### Electron affinity and minimum direct gap for a set of sheets that contain hydrogen

This table holds 6 sheets that contain hydrogen. The electron affinity and minimum direct gap shown for each were calculated with LDA in GPAW. I took crystal structures that had already been relaxed with r2SCAN+D3(BJ).

```
crystal       form  electron affinity (eV)  minimum direct gap (eV)
SnH4N2F2  2 layers                     2.8                     3.40
AlHO2     2 layers                     0.8                     5.05
CaH2O2    3 layers                     1.1                     3.98
MgH2O2    2 layers                     1.2                     3.40
SiH       5 layers                     3.1                     2.14
ZnCdH4O4  2 layers                     2.2                     2.08
```

Of all entries, AlHO2 has the largest minimum direct gap, at 5.05 eV, and ZnCdH4O4 the smallest, at 2.08 eV. In most cases, the crystals whose minimum direct gap is larger are those whose electron affinity is smaller. Among the exceptions I count SnH4N2F2 and ZnCdH4O4. Here the crystal with the larger minimum direct gap, SnH4N2F2 (3.40 eV against 2.08 eV), has the larger electron affinity (2.8 eV against 2.2 eV).